**Data brief on crystals of three elements: formation energies**

For 9 crystals of three elements, I give the formation energies below. These are calculated values, obtained with PBEsol as implemented in GPAW. I took the mean atomic mass from the formula, not from the calculations.

```
crystal           formation energy (eV/atom)  mean atomic mass (u)
TiNb2N3 (C2/m)                        -1.448                 45.95
K2Bi4S7 (C2/c)                        -0.600                 87.58
LuYB8 (Pmc2_1)                        -0.588                 35.04
Ga2TeS2 (I4_1md)                      -0.571                 66.23
Al3CoNi (Imm2)                        -0.289                 39.71
MgZrH6 (R-3m)                         -0.264                 15.20
Co8SiGe3 (Pmm2)                       -0.220                 59.79
Ti2P4S (P-6m2)                        -0.117                 35.96
InAg7O4 (C2/m)                        -0.106                 77.83
```

Of all entries, InAg7O4 shows the highest formation energy, -0.106 eV/atom. At the other end is TiNb2N3, with -1.448 eV/atom. I find no clear link between the formation energy and the mean atomic mass for these crystals.